For 7 crystals of space group I4_1/amd, I calculated the volume per atom and maximum zone-centre phonon frequency without LO shift with PBEsol, using SIESTA. The values are collected below. For clarity, the mean atomic mass is derived from the formula and is not a calculated result.

\begin{tabular}{lrrr}
\hline
crystal & mean atomic mass (u) & volume per atom (Å³) & max. phonon at Γ, no LO shift (cm⁻¹) \\
\hline
Sn & 118.71 & 27.39 & 139 \\
In & 114.82 & 26.92 & 122 \\
Ge & 72.63 & 18.85 & 194 \\
Si & 28.09 & 15.13 & 338 \\
LiYO2 & 31.96 & 12.56 & 500 \\
TiO2 & 26.62 & 11.32 & 628 \\
ZrSiO4 & 30.55 & 10.93 & 1000 \\
\hline
\end{tabular}

There is a general tendency for the maximum zone-centre phonon frequency without LO shift to be lower in crystals whose volume per atom is larger, with some departures. One departure from the trend: Sn has a larger volume per atom than In (27.39 Å³ versus 26.92 Å³), while its maximum zone-centre phonon frequency without LO shift is higher (139 cm⁻¹ versus 122 cm⁻¹). Averaged over the 3 crystals that contain oxygen, the volume per atom is 11.60 Å³. For the rest of the table the mean is 22.07 Å³.